## Calculated electron affinity, minimum direct gap and ionisation energy for a set of sheets that contain oxygen

For 6 sheets that contain oxygen, the electron affinity, minimum direct gap and ionisation energy given below were computed with VASP 6.6.1 at the PBE+rVV10L level. All calculations were performed on structures previously relaxed at the PBE+D3(BJ) level.

| crystal | form | electron affinity (eV) | minimum direct gap (eV) | ionisation energy (eV) |
|---|---|---|---|---|
| MgH2O2 | single layer | 1.275 | 3.224 | 4.5 |
| SnO | 4 layers | 4.013 | 1.722 | 4.3 |
| PbO | single layer | 2.127 | 2.803 | 4.8 |
| NaBH4O4 | 2 layers | 1.239 | 4.586 | 5.8 |
| SbBrO | 2 layers | 5.066 | 2.229 | 6.6 |
| SnO2 | 3 layers | 6.222 | 2.258 | 8.3 |

- In general, the electron affinity is smaller where the minimum direct gap is larger, although the relation is not strict.
- This tendency is not without exceptions. Although SnO2 has the larger minimum direct gap (2.258 eV against 1.722 eV for SnO), its electron affinity of 6.222 eV is larger than that of SnO, 4.013 eV.
- The largest minimum direct gap in the table, 4.586 eV, belongs to NaBH4O4, and the smallest, 1.722 eV, to SnO.